### Table of density and lattice parameter a for crystals with the fcc structure

All values in the table below are results of calculations with revPBE+D4 in VASP. They give the density and lattice parameter a of 10 crystals with the fcc structure.

```
crystal  density (g/cm³)  a (Å)
Sb                  7.90  4.678
Zn                  7.52  3.865
Al                  2.87  3.969
Nb                  8.37  4.193
Cu                  9.37  3.558
Au                 19.06  4.094
Ti                  4.61  4.100
W                  18.95  4.009
Rh                 12.73  3.772
Hf                 13.20  4.478
```

Within this table, the density and the lattice parameter a show no clear relation. Of all crystals listed, Sb has the largest lattice parameter a (4.678 Å) and Cu the smallest (3.558 Å).